Refractive index at 193 nm and lattice parameter c of crystals of space group I-42m that contain selenium

Each row is one of 6 crystals of space group I-42m that contain selenium. The columns give the refractive index at 193 nm and lattice parameter c. These are calculated values, obtained with PBEsol in VASP.

```
crystal     refractive index at 193 nm   c (Å)
CdCu2SnSe4                        1.79  11.404
Cu2HgSnSe4                        1.86  11.419
ZrZnCu2Se4                        1.97  11.104
CdCu2SiSe4                        2.03  10.851
ZnCu2GeSe4                        2.04  11.097
CdCu2GeSe4                        2.05  11.030
```

The refractive index at 193 nm is highest for CdCu2GeSe4 and lowest for CdCu2SnSe4. The values are 2.05 and 1.79. As a rule of thumb, a higher refractive index at 193 nm comes with a smaller lattice parameter c in this table. Some crystals do not follow it. Compare Cu2HgSnSe4 and CdCu2SnSe4. Cu2HgSnSe4 has the higher refractive index at 193 nm, 1.86 against 1.79. But its lattice parameter c is larger, 11.419 Å against 11.404 Å.